### Table of minimum direct gap and effective electron mass for crystals of space group Cm

The table lists the minimum direct gap and effective electron mass of 14 crystals of space group Cm, calculated with rSCAN in VASP. Geometries were taken from a prior relaxation with r2SCAN.

```
crystal	minimum direct gap (eV)	electron mass (mₑ)
Sc4HfSi2GeO14	4.990	2.36
HfAl4Si2GeO14	4.677	0.52
LuNb2AlO8	3.726	1.26
HfGa4Si2GeO14	3.567	0.38
LaNb2AlO8	3.488	1.27
HfIn4Si2GeO14	3.121	0.36
Al2Ga3InN6	2.272	0.22
Sc5InN6	2.264	0.56
YScAlInN4	2.169	0.46
Mg2CdGe3O6	1.718	0.52
Mg2Zn3CdO6	1.680	0.25
BeCd4Te3Se2	1.046	0.11
ScGe2SbTe5	0.461	0.11
AlGaIn4As6	0.419	0.03
```

The effective electron mass ranges from 0.03 mₑ for AlGaIn4As6 to 2.36 mₑ for Sc4HfSi2GeO14. Crystals with a larger minimum direct gap tend to have a larger effective electron mass as well. Compare HfGa4Si2GeO14 and Sc5InN6: minimum direct gap 3.567 eV and 2.264 eV, effective electron mass 0.38 mₑ and 0.56 mₑ. Despite the larger minimum direct gap, HfGa4Si2GeO14 has the smaller effective electron mass. The mean effective electron mass is 0.86 mₑ for the 8 crystals that contain oxygen and 0.25 mₑ for all others.